# Computed surface energy and mean nearest-neighbour distance of films that contain carbon

Listed here are 17 films that contain carbon together with their surface energy and mean nearest-neighbour distance, each obtained from a PET-OMAD-S calculation in UPET 0.3.1.

```
crystal,crystal structure,film,surface energy (J/m²),mean nearest-neighbour distance (Å)
KSeCN(010),Pbcm,13.4 Å,0.2,1.76
MoSiC2(10-10),P6_3mc,10.7 Å,1.7,1.89
TiMoC(11-20),P3m1,4.5 Å,3.2,2.03
Zr2HfMoC4(010),Cm,6.5 Å,3.1,2.10
Si5C(11-20),P3m1,5.4 Å,1.0,2.10
Ge3C(11-20),P3m1,5.4 Å,0.7,2.10
Ta2C(11-20),R-3m,7.7 Å,3.6,2.11
TiTa2NbC4(11-20),R3m,7.9 Å,3.6,2.11
TaNbCN(11-20),R3m,9.4 Å,2.9,2.12
HfTaNb2C3(11-20),R3m,7.9 Å,3.1,2.12
Ti2NbW3C6(010),C2/m,13.8 Å,3.0,2.12
Hf6C5(110),C2/m,4.7 Å,2.7,2.14
NbC(110),rock salt,9.4 Å,3.2,2.15
ZrHfCN(11-20),R3m,9.7 Å,3.3,2.18
Hf4CN2(100),I-4m2,9.0 Å,1.6,2.19
ZrHfC2(110),P4/mmm,4.7 Å,1.8,2.19
Zr4As4C(100),I4/mmm,4.6 Å,0.7,2.42
```

Plotted against each other, the surface energy and the mean nearest-neighbour distance of these crystals scatter without a clear trend. No crystal here exceeds Zr4As4C(100) in mean nearest-neighbour distance, and none falls below KSeCN(010), whose value of 1.76 Å compares with 2.42 Å for Zr4As4C(100).